## Table of crystals of space group I-4m2 that contain arsenic with their volume per atom and formation energy

The following table collects calculated volume per atom and formation energy for 9 crystals of space group I-4m2 that contain arsenic. We obtain them with PET-OMat-S in UPET. The calculations do not produce the mean atomic mass. It follows from the formula.

| crystal | volume per atom (Å³) | mean atomic mass (u) | formation energy (eV/atom) |
|---|---|---|---|
| YAl2Ga4AsN8 | 12.74 | 38.0 | -0.5577 |
| CaCoPdAs2 | 18.15 | 71.1 | -0.5926 |
| KMnIrAs2 | 21.64 | 87.2 | -0.4064 |
| AlGa2SbAs2 | 25.69 | 73.0 | -0.2922 |
| Ga2SbAs2P | 26.05 | 73.7 | -0.0322 |
| AlSb2As3 | 29.69 | 82.5 | 0.1042 |
| GaInSbAs | 29.92 | 95.3 | -0.1642 |
| AlIn2Sb2As | 32.03 | 95.8 | -0.1529 |
| In3Sb2As | 34.15 | 110.5 | -0.1407 |

The smallest volume per atom belongs to YAl2Ga4AsN8 (12.74 Å³), the largest volume per atom to In3Sb2As (34.15 Å³). As a rule, the mean atomic mass is higher where the volume per atom is larger.

Compare Ga2SbAs2P with KMnIrAs2: the volume per atom is 26.05 Å³ for Ga2SbAs2P and 21.64 Å³ for KMnIrAs2, while the mean atomic mass is 73.7 u and 87.2 u. So the crystal with the larger volume per atom here has the lower mean atomic mass. Crystals that contain antimony, 6 in this table, reach a mean volume per atom of 29.59 Å³, while the others average 17.51 Å³.